Calculations with PBEsol in VASP 6.6.1 gave the density of states near the Fermi level and substitution energy of 18 point defects in crystals that contain gallium, which are collected in this table.

```
crystal,crystal structure,defect,DOS within 0.4 eV of the Fermi level (states/eV per atom),substitution energy (eV)
Ga2Cu,P4/mmm,"Si-doped, cell of 24 atoms",0.27,0.4
GaBSb2,R3m,"Se-doped, cell of 28 atoms",0.16,0.8
LiGaPdCl6,P-31c,"Co-doped, cell of 36 atoms",0.52,1.5
GaInSb2,Cm,"Te-doped, +2% biaxial strain in the (11-20) plane, cell of 36 atoms",0.11,-0.1
AlGaBiAs,R3m,"Cd-doped, cell of 28 atoms",0.12,0.5
Ga3AsPN,P3m1,"Sn-doped, cell of 24 atoms",0.14,1.4
MgGa3Ni4,R-3m,"In-doped, cell of 32 atoms",0.48,0.9
Ga,Cmce,"Al-doped, cell of 32 atoms",0.22,0.1
Ga4PN3,P3m1,"Zn-doped, cell of 32 atoms",0.06,0.0
ScAl2GaAs4,I4/mmm,"O-doped, cell of 32 atoms",0.32,-3.3
GaSbP6,R3m,"Pb-doped, +2% biaxial strain in the (0001) plane, cell of 32 atoms",0.22,0.3
AlGaCO,P3m1,"Si-doped, cell of 36 atoms",0.09,1.7
GaInSbP,P3m1,"Cd-doped, cell of 36 atoms",0.19,0.0
MnGaCo2,Heusler,"Zn-doped, cell of 32 atoms",0.79,0.4
Th2Ga,I4/mcm,"Zn-doped, cell of 24 atoms",1.03,0.8
Ga4In2Sb3P3,Pmm2,"Si-doped, cell of 24 atoms",0.15,1.0
AlGa4P2N3,R3m,"Si-doped, cell of 30 atoms",0.10,3.0
Al2Ga2Sb3As,R3m,"Cd-doped, cell of 32 atoms",0.12,0.7
```

No crystal in the table had a density of states near the Fermi level above that of Zn-doped Th2Ga, which was 1.03 states/eV per atom, or below that of Zn-doped Ga4PN3, which was 0.06 states/eV per atom. In this set of crystals, the substitution energy gave no clear indication of the density of states near the Fermi level. The defects were neutral, and their energies were for atoms exchanged with the pure elements.